Crystals that contain niobium: mean nearest-neighbour distances

The following 8 crystals that contain niobium are listed with their mean nearest-neighbour distances, as calculated with vdW-DF3-opt2 in the program Quantum ESPRESSO 7.5. Unlike the other columns, the mean atomic mass is not calculated but taken from the formula of each crystal.

| crystal | mean atomic mass (u) | mean nearest-neighbour distance (Å) |
|---|---|---|
| NbO2 (I4_1/amd) | 42 | 2.012 |
| NbO2 (fluorite) | 42 | 2.155 |
| NbO2 (C2/m) | 42 | 1.934 |
| KNbS3 (cubic perovskite) | 46 | 2.619 |
| Nb2S5 (C2/m) | 49 | 2.291 |
| KNbSe3 (cubic perovskite) | 74 | 2.751 |
| Nb2Se5 (C2/m) | 83 | 2.421 |
| NbW (Cmmm) | 138 | 2.782 |

Crystals with a higher mean atomic mass tend to have a larger mean nearest-neighbour distance as well. The trend does not hold everywhere. Compared with KNbS3, Nb2S5 has a higher mean atomic mass (49 u against 46 u), but its mean nearest-neighbour distance is smaller (2.291 Å against 2.619 Å). Of the crystals in the table, NbW has the largest mean nearest-neighbour distance at 2.782 Å, and NbO2 (C2/m) has the smallest, at 1.934 Å.